**The defect formation energy and maximum shift of a host atom of point defects in crystals that contain tellurium**

The table below lists the defect formation energy and maximum shift of a host atom of 14 point defects in crystals that contain tellurium, all calculated at the rVV10 level with the unnamed code.

```
crystal      crystal structure                                                                         defect  defect formation energy (eV)  max. shift of a host atom (Å)
ThTe2I2                   C2/m                                                   Th vacancy, cell of 29 atoms                         5.933                          1.719
Hf2Te3S                   C2/m                                     Hf vacancy (8-fold site), cell of 35 atoms                         4.053                          0.288
Mo4Te5Se3                   Pm                              Mo-on-Te antisite (site 4 of 5), cell of 24 atoms                         3.155                          0.212
TaW3Te4Se4                P3m1                                     Se vacancy (site 3 of 4), cell of 35 atoms                         3.002                          1.798
WMoTe2S2                 P-6m2  Mo-on-Te antisite, −1.6% biaxial strain in the (0001) plane, cell of 24 atoms                         2.892                          0.194
WMo3Te8                   Imm2                                     Te vacancy (site 4 of 4), cell of 23 atoms                         2.721                          0.150
GeSb2Te2Se2                  –                             Se vacancy (next to 3 Sb), sheet, cell of 27 atoms                         1.623                          0.191
SnBiSbTe4                 R-3m                                            Te-on-Sn antisite, cell of 42 atoms                         1.357                          0.263
GeBi2Sb2Te7               P3m1                              Te-on-Bi antisite (site 2 of 2), cell of 36 atoms                         1.277                          0.059
WSnTeSeS2                 P3m1                                            Te-on-Sn antisite, cell of 24 atoms                         0.728                          0.350
TeSe                        P2                                              Cu interstitial, cell of 25 atoms                         0.717                          0.355
MoTe2                 P6_3/mmc                                               H interstitial, cell of 25 atoms                         0.635                          0.096
WMoTe4                  P2_1/m                                               O interstitial, cell of 25 atoms                        −0.740                          1.343
AlGe2SbTe5                P3m1                                              Li interstitial, cell of 37 atoms                        −0.861                          0.212
```

The maximum shift of a host atom does not appear to follow the defect formation energy in any consistent way here. The maximum shift of a host atom is largest for the Se vacancy in TaW3Te4Se4, with 1.798 Å, and smallest for the Te-on-Bi antisite in GeBi2Sb2Te7, with 0.059 Å.

All defects considered are neutral. Their energies are taken with respect to exchange of atoms with the pure elements.